### Calculated density of states near the Fermi level, layer spacing and work function for sheets that contain sulfur

Computed values of the density of states near the Fermi level, layer spacing and work function are given for 6 sheets that contain sulfur. We used r2SCAN+D3(BJ) within the unnamed code.

| crystal | form | DOS within 0.2 eV of the Fermi level (states/eV per atom) | layer spacing (Å) | work function (eV) |
|---|---|---|---|---|
| NbS2 | 4 layers | 0.896 | 6.114 | 6.3 |
| NbMoS4 | 2 layers | 0.457 | 6.026 | 6.2 |
| TaS2 | 4 layers | 0.759 | 6.055 | 6.1 |
| NbSnS4 | 2 layers | 0.423 | 5.785 | 5.8 |
| VS2 | 2 layers | 0.738 | 5.797 | 5.6 |
| TiSeS | 3 layers | 0.133 | 5.915 | 5.6 |

A larger work function usually goes with a larger layer spacing in this set. An exception appears for NbSnS4 and TiSeS. Their work functions are 5.8 eV and 5.6 eV, so the work function of NbSnS4 is larger. Their layer spacings are 5.785 Å and 5.915 Å, so the layer spacing of NbSnS4 is smaller. At 6.114 Å, NbS2 shows the largest layer spacing of the set. NbSnS4 shows the smallest, with 5.785 Å.